Calculated values (PBEsol, SIESTA) of the volume per atom and formation energy are tabulated for 9 crystals of space group C2/m.

```
crystal     volume per atom (Å³)  formation energy (eV/atom)
Tl2BiSbS4                   26.0                      -0.465
TiMo2SnSe8                  22.6                      -0.586
ZrPt2SnS8                   20.9                      -0.793
Si4Ge                       20.9                       0.009
Sc2Ge2O7                    12.5                      -2.567
Nb6C5                       12.0                      -0.719
ZrHf4O10                    10.7                      -3.647
Zr3Nb2O10                   10.6                      -3.147
Ta2Nb2VN5                   10.2                      -1.370
```

Si4Ge has the highest formation energy (0.009 eV/atom) and ZrHf4O10 the lowest formation energy (-3.647 eV/atom). Crystals with a larger volume per atom mostly have a higher formation energy as well. ZrHf4O10 and Ta2Nb2VN5 run against this. ZrHf4O10 has the larger volume per atom (10.7 Å³ against 10.2 Å³), but its formation energy, -3.647 eV/atom, is lower than the -1.370 eV/atom of Ta2Nb2VN5. Split by whether they contain oxygen, the crystals give mean formation energies of -3.120 eV/atom (3 crystals) and -0.654 eV/atom (the rest).